Crystals of space group Pmm2: transverse speed of sound, band gap, Poisson's ratio and formation energy

The table below lists transverse speed of sound, band gap, Poisson's ratio and formation energy for 8 crystals of space group Pmm2. All values were calculated with LDA in VASP.

| crystal | transverse speed of sound (km/s) | band gap (eV) | Poisson's ratio | formation energy (eV/atom) |
|---|---|---|---|---|
| NiAg5Sn2 | 1.8 | 0.000 | 0.3778 | 0.00 |
| AlGaIn2Sb3As | 2.2 | 0.000 | 0.2870 | −0.12 |
| AlTlAsP | 2.4 | 0.154 | 0.2929 | −0.16 |
| AlGaIn2Sb2As2 | 2.3 | 0.000 | 0.2881 | −0.16 |
| AlGaIn2SbAs3 | 2.4 | 0.168 | 0.2819 | −0.23 |
| Cd4Te3S | 1.6 | 0.406 | 0.3582 | −0.42 |
| Cd4Te2SeS | 1.6 | 0.365 | 0.3669 | −0.46 |
| YSc2InN4 | 4.7 | 0.606 | 0.2342 | −1.64 |

The 4 crystals that contain indium have a mean transverse speed of sound of 2.9 km/s. The others average 1.9 km/s. Transverse speed of sound and Poisson's ratio mostly move in opposite directions. Where the transverse speed of sound is higher, the Poisson's ratio is usually lower. AlTlAsP is one case that doesn't fit. Its transverse speed of sound of 2.4 km/s is higher than the 2.2 km/s of AlGaIn2Sb3As. Its Poisson's ratio of 0.2929 is higher than the 0.2870 of AlGaIn2Sb3As.